**Table of Young's modulus, effective hole mass and bulk modulus for crystals that contain yttrium**

The table below lists Young's modulus, effective hole mass and bulk modulus for 19 crystals that contain yttrium. All values were calculated with PBE in GPAW.

```
crystal           structure  Young's modulus (GPa)  hole mass (mₑ)  bulk modulus (GPa)
KYC4                   C2/m                     48           2.632               40.25
NaYS2                  R-3m                     72           0.581               45.27
YIn2N3                 Immm                    223           0.458              156.92
Y2ScAlN4             I4/mmm                    311           0.357              174.91
YAlN2                P4/mmm                    318           0.191              175.03
YAlO3      cubic perovskite                    340           0.754              205.04
YScGaN3                P3m1                    228           0.630              185.06
YAlO3                  P3m1                    106           1.381               74.79
YAlN2                  P3m1                    115           1.859              132.86
YTaO4                  Cmmm                    206           2.412              172.48
LuYV2O8                 I-4                    154           2.195              143.19
Y2Se2S                P-6m2                     42           0.298               56.23
YScP2O8               I-4m2                    170           2.836              137.35
Y2ScInN4                 Cm                    235           0.564              157.66
YNbO4                  P2_1                    181           2.009              134.40
Y4P2Se3               P-43m                     19           0.215               41.13
Y4MgZnSe8             F-43m                     55           0.415               53.40
CaY2Se4              spinel                     31           0.698               48.21
YGaN2                 P-4m2                     97           1.492              132.09
```

In this set, the effective hole mass doesn't follow the bulk modulus in any clear direction. Keep in mind that these calculations say nothing about whether each crystal can actually be made. A few are known only on paper.